## Calculated ionisation energy and band gap of films with (100) faces

For each of 15 films with (100) faces, the table gives ionisation energy and band gap. Values are results of LDA calculations carried out with GPAW. The input structures were relaxed with PBEsol prior to this work.

| crystal | crystal structure | film | ionisation energy (eV) | band gap (eV) |
|---|---|---|---|---|
| GeTe(100) | – | 12 Å, Ge at the surface | 4.48 | 0.5 |
| In3SbP2(100) | I-4m2 | 10.8 Å | 4.86 | 0.5 |
| HfO2(100) | P4_2/nmc | 5.3 Å | 4.97 | 2.5 |
| In3Sb2As(100) | I-4m2 | 4.5 Å | 4.99 | 0.8 |
| Al2InAs2P(100) | I-4m2 | 8.1 Å | 5.36 | 0.9 |
| Ga2InP3(100) | I-4m2 | 5.9 Å | 5.39 | 0.2 |
| Al2GaP2N(100) | Imm2 | 7.2 Å | 5.41 | 0.6 |
| CdPbS2(100) | Pmn2_1 | 7.7 Å | 5.48 | 1.5 |
| CuAgS(100) | Cmcm | 3.9 Å | 5.63 | 2.4 |
| Zn3Se2S(100) | Cmc2_1 | 11.7 Å | 6.08 | 2.0 |
| LiSbBr2F2(100) | Pmn2_1 | 7.8 Å | 6.91 | 3.0 |
| GaInO3(100) | C2/m | 19.1 Å | 7.02 | 1.7 |
| GaNO4(100) | I-4 | 9.1 Å | 7.99 | 3.1 |
| SnO2(100) | P4_2/mnm | 9.5 Å | 8.15 | 1.4 |
| SiO2(100) | rutile | 6.3 Å | 8.87 | 4.6 |

In general, the ionisation energy is higher where the band gap is larger. The relation is a tendency, not a rule. A counterexample is HfO2(100) against SnO2(100): its band gap is larger (2.5 eV against 1.4 eV), but its ionisation energy of 4.97 eV is lower than the 8.15 eV of SnO2(100). Splitting the table by whether the crystals contain phosphorus gives mean band gaps of 0.6 eV for those 4 crystals and 2.1 eV for the others.